So far I have finished 6 indium-doped crystals. The table shows their density of states near the Fermi level and change in volume per atom, all calculated with PBE in VASP 6.6.1.

| crystal | crystal structure | defect | DOS within 0.4 eV of the Fermi level (states/eV per atom) | change in volume (%) |
|---|---|---|---|---|
| Pt2Si | I4/mmm | In-doped, cell of 24 atoms | 0.29 | 3.088 |
| Pt4SiGe | Cmmm | In-doped, cell of 24 atoms | 0.30 | 2.064 |
| Co2PdPtSi2 | P-4m2 | In-doped, cell of 24 atoms | 0.40 | 1.942 |
| IrWO4 | Cmmm | In-doped, cell of 24 atoms | 0.37 | 1.704 |
| Re2PbO6 | R-3m | In-doped, cell of 27 atoms | 0.34 | 1.598 |
| AuPd | R-3m | In-doped, cell of 32 atoms | 0.57 | 0.805 |

The change in volume per atom ranges from 0.805 % for In-doped AuPd to 3.088 % for In-doped Pt2Si. On the whole, a lower density of states near the Fermi level is mostly found in the crystals whose change in volume per atom is larger. I note an exception in In-doped Co2PdPtSi2 compared with In-doped Re2PbO6: its change in volume per atom is larger (1.942 % versus 1.598 %), while its density of states near the Fermi level is higher (0.40 states/eV per atom versus 0.34 states/eV per atom). Among the crystals that contain silicon, 3 in all, the change in volume per atom averages 2.365 %, against 1.369 % for the others.